For 7 cadmium vacancies in crystals that contain sulfur, the maximum shift of a host atom and outward shift of the neighbours were calculated with PET-OMAD-S using UPET. The results are tabulated below.

<table>
<tr><th>crystal</th><th>crystal structure</th><th>defect</th><th>max. shift of a host atom (Å)</th><th>mean outward shift of neighbours (Å)</th></tr>
<tr><td>MgCdSeS</td><td>Pmm2</td><td>Cd vacancy, cell of 31 atoms</td><td>0.869</td><td>-0.4</td></tr>
<tr><td>Zn4Cd4Te7S</td><td>Cm</td><td>Cd vacancy (site 3 of 4), cell of 31 atoms</td><td>0.368</td><td>-0.3</td></tr>
<tr><td>Zn2Cd2SeS3</td><td>P3m1</td><td>Cd vacancy (next to 1 S and 3 Se), cell of 31 atoms</td><td>0.343</td><td>-0.3</td></tr>
<tr><td>Zn5Cd5Te8S2</td><td>Cm</td><td>Cd vacancy (site 4 of 5), cell of 39 atoms</td><td>0.318</td><td>-0.3</td></tr>
<tr><td>Cd3TeSeS</td><td>P3m1</td><td>Cd vacancy (next to 3 S and 1 Se), cell of 23 atoms</td><td>0.276</td><td>-0.1</td></tr>
<tr><td>CdZnS2</td><td>R3m</td><td>Cd vacancy (site 2 of 2), cell of 31 atoms</td><td>0.260</td><td>-0.2</td></tr>
<tr><td>CdS</td><td>rock salt</td><td>Cd vacancy, cell of 31 atoms</td><td>0.132</td><td>0.1</td></tr>
</table>

The largest maximum shift of a host atom in the table belonged to the Cd vacancy in MgCdSeS (0.869 Å), the smallest to the Cd vacancy in CdS (0.132 Å). In general, the outward shift of the neighbours was smaller where the maximum shift of a host atom was larger. Against this, the Cd vacancy in Cd3TeSeS had a larger maximum shift of a host atom than the Cd vacancy in CdZnS2 (0.276 Å and 0.260 Å), while its outward shift of the neighbours was larger (-0.1 Å and -0.2 Å). The mean maximum shift of a host atom was 0.496 Å for the 3 crystals that contain selenium and 0.270 Å for all other entries.